The following table holds mean nearest-neighbour distance, shear modulus and elastic constant C11 of 11 crystals that contain nitrogen, as computed with PET-OMat-S in UPET.

| crystal | mean nearest-neighbour distance (Å) | shear modulus (GPa) | C11 (GPa) |
|---|---|---|---|
| Ba2CaN2 (I4/mmm) | 2.4289 | 18.46 | 63.62 |
| In4B4As3PN4 (P3m1) | 1.8403 | 68.03 | 211.05 |
| Zr3N4 (Fd-3m) | 2.1400 | 79.57 | 269.97 |
| TiPbN2 (R-3m) | 2.2661 | 80.62 | 286.37 |
| La2TaNbN4 (P-6m2) | 2.3275 | 109.82 | 320.83 |
| Zr3HfCN3 (R3m) | 2.2826 | 142.02 | 419.31 |
| HfNbN2 (P-6) | 2.1445 | 144.12 | 419.47 |
| HfTi4V2N7 (R3m) | 2.1182 | 147.33 | 438.49 |
| Cr2WN3 (P-6m2) | 2.0814 | 155.79 | 462.20 |
| Ti5C2N3 (I4/mmm) | 2.1265 | 180.43 | 483.67 |
| Ti3Ta3C4N2 (P4mm) | 2.1680 | 167.20 | 501.58 |

The shear modulus and the elastic constant C11 tend to rise together here: a higher shear modulus usually comes with a higher elastic constant C11. Ti5C2N3 and Ti3Ta3C4N2 do not fit the tendency. With the higher shear modulus (180.43 GPa against 167.20 GPa), Ti5C2N3 still has the lower elastic constant C11 (483.67 GPa against 501.58 GPa). For the shear modulus, Ti5C2N3 leads the table with 180.43 GPa, and Ba2CaN2 comes last with 18.46 GPa. The 3 crystals that contain carbon have a mean shear modulus of 163.22 GPa. The others average 100.47 GPa.